Mean nearest-neighbour distance and density of crystals of space group Cm

The mean nearest-neighbour distance and density shown below were computed for 9 crystals of space group Cm using PET-MAD-S 1.6 in UPET 0.3.1.

```
crystal	mean nearest-neighbour distance (Å)	density (g/cm³)
Zn3Cd4Te6Se	2.664	5.656
Ge4P2IBr	2.642	4.921
WMoSiGe3	2.639	9.978
AlIn3P4	2.459	4.229
In4SbP2N	2.405	5.554
GePb4C	2.373	8.701
Hf4TaNb2C7	2.255	11.676
ScAlGaInO6	1.861	4.965
Sc2AlBN4	1.757	3.398
```

The mean nearest-neighbour distance does not follow the density in any recognizable way across these crystals.